For 9 crystals that contain sulfur, the table gives the minimum direct gaps as calculated with PBEsol in VASP. The structures entering these calculations are those obtained earlier by relaxation with r2SCAN. The column of mean atomic mass follows from the chemical formula and was not calculated.

| crystal | minimum direct gap (eV) | mean atomic mass (u) |
|---|---|---|
| BiS2 (C2/m) | 1.2 | 91.03 |
| Mg3Pb3Se4S2 (P4mm) | 1.0 | 89.54 |
| Mg2Cd2Te2SeS (Pmm2) | 1.0 | 79.96 |
| SrLuCuS3 (Cmcm) | 1.4 | 70.39 |
| Ba3Zr2S7 (I4/mmm) | 0.7 | 68.24 |
| Zn5HgSe2S4 (Cm) | 0.8 | 67.81 |
| HfTiS4 (Pc) | 0.6 | 59.10 |
| KAgGeS3 (P2_1) | 2.0 | 52.63 |
| MgS2 (R-3m) | 1.0 | 29.48 |

Knowing the minimum direct gap of a crystal here says little about its mean atomic mass. Of the crystals in the table, KAgGeS3 has the largest minimum direct gap, 2.0 eV, and HfTiS4 the smallest minimum direct gap, 0.6 eV.